## Table of longitudinal speed of sound, static permittivity and birefringence for crystals that contain silicon

Each row gives the longitudinal speed of sound, static permittivity and birefringence of one of 10 crystals that contain silicon, as calculated with LDA in VASP 6.6.1.

| crystal | structure | longitudinal speed of sound (km/s) | static relative permittivity | birefringence, extraordinary less ordinary index |
|---|---|---|---|---|
| Mg2SiGeO6 | R3 | 8.99 | 10 | -0.0748 |
| SiO2 | rutile | 11.87 | 10 | 0.0485 |
| Si3SnC4 | P-43m | 9.43 | 11 | 0.0000 |
| LuTaSi2O8 | I-4m2 | 7.38 | 12 | 0.0729 |
| YTaSi2O8 | I-4m2 | 7.96 | 12 | 0.0774 |
| HfSiO4 | I-4m2 | 6.88 | 13 | 0.0379 |
| HfPtSi | half-Heusler | 4.78 | 19 | 0.0000 |
| Hf4TiSi2SnO16 | P-4m2 | 6.70 | 21 | 0.1343 |
| Hf2SiSnO8 | I-4m2 | 6.53 | 32 | 0.1285 |
| SiPbO3 | cubic perovskite | 6.70 | 54 | 0.0000 |

As a rule, a higher static permittivity goes with a lower longitudinal speed of sound, though not in every case. Compare SiPbO3 with HfPtSi: static permittivity 54 against 19, longitudinal speed of sound 6.70 km/s against 4.78 km/s. The static permittivity of SiPbO3 is higher, yet its longitudinal speed of sound is higher. For the 4 crystals that contain hafnium, the mean longitudinal speed of sound is 6.22 km/s, against 8.72 km/s for the others. Longitudinal speed of sound ranges from 4.78 km/s for HfPtSi to 11.87 km/s for SiO2.